Crystals of three elements: computed maximum atomic spin moments

The following maximum atomic spin moments of 15 crystals of three elements were calculated with VASP at the AM05 level. The geometries were relaxed with PBE prior to these calculations. The mean atomic mass is not a calculated result but follows from the formula.

| crystal | max. spin moment of an atom (μB) | mean atomic mass (u) |
|---|---|---|
| MnFe4Pd11 (Cm) | 3.71 | 90.56 |
| RuPbSe4 (Cmmm) | 0.01 | 104.03 |
| MnFe2Ni9 (P4/mmm) | 3.27 | 57.91 |
| Mn3Cu3Sn2 (Amm2) | 2.80 | 74.11 |
| NiAgRu (Fmm2) | 0.53 | 89.21 |
| RuPbS4 (Cmmm) | 0.00 | 72.75 |
| Fe2CoPt (Amm2) | 2.79 | 91.43 |
| KFe2As2 (I4/mmm) | 0.84 | 60.13 |
| HfVN2 (P-3m1) | 0.79 | 64.36 |
| RuPbO4 (Cmmm) | 1.28 | 62.04 |
| CaFe2Se4 (I4_1/amd) | 1.80 | 66.81 |
| CuSeO4 (Cmcm) | 0.62 | 34.42 |
| KFe2Se3 (Cmcm) | 2.51 | 64.62 |
| MnCdS2 (P3m1) | 4.32 | 57.87 |
| CdNiS2 (P3m1) | 0.82 | 58.81 |

MnCdS2 has the largest maximum atomic spin moment in the table (4.32 μB), and RuPbS4 has the smallest maximum atomic spin moment (0.00 μB). No clear link between maximum atomic spin moment and mean atomic mass appears among these crystals.